## Exercise: maximum shift of a host atom and outward shift of the neighbours for a set of palladium vacancies

We calculated the maximum shift of a host atom and outward shift of the neighbours for 7 palladium vacancies with LDA in VASP. The results are given in the table.

| crystal | crystal structure | defect | max. shift of a host atom (Å) | mean outward shift of neighbours (Å) |
|---|---|---|---|---|
| AuPd | R-3m | Pd vacancy, cell of 31 atoms | 0.049 | −0.029 |
| SrPd5 | P6/mmm | Pd vacancy (8-fold site), cell of 35 atoms | 0.062 | −0.051 |
| La2Pd3Pt3 | P-4m2 | Pd vacancy (next to 4 La, 4 Pd and 4 Pt), cell of 31 atoms | 0.083 | −0.016 |
| HfPdSn | half-Heusler | Pd vacancy, cell of 23 atoms | 0.107 | −0.095 |
| PdS2 | Pbca | Pd vacancy, cell of 23 atoms | 0.224 | 0.066 |
| LaGa3Pd | I-4m2 | Pd vacancy, cell of 24 atoms | 0.237 | −0.012 |
| PdTeSe | P3m1 | Pd vacancy, cell of 26 atoms | 0.360 | 0.218 |

As a rule, though not without exceptions, the crystals with the larger maximum shift of a host atom were also those with the larger outward shift of the neighbours. This did not hold for the Pd vacancy in HfPdSn and the Pd vacancy in AuPd. Although the maximum shift of a host atom was larger for the Pd vacancy in HfPdSn (0.107 Å) than for the Pd vacancy in AuPd (0.049 Å), the outward shift of the neighbours of the Pd vacancy in HfPdSn (−0.095 Å) was smaller than that of the Pd vacancy in AuPd (−0.029 Å). In this set, the outward shift of the neighbours ranged from −0.095 Å for the Pd vacancy in HfPdSn to 0.218 Å for the Pd vacancy in PdTeSe.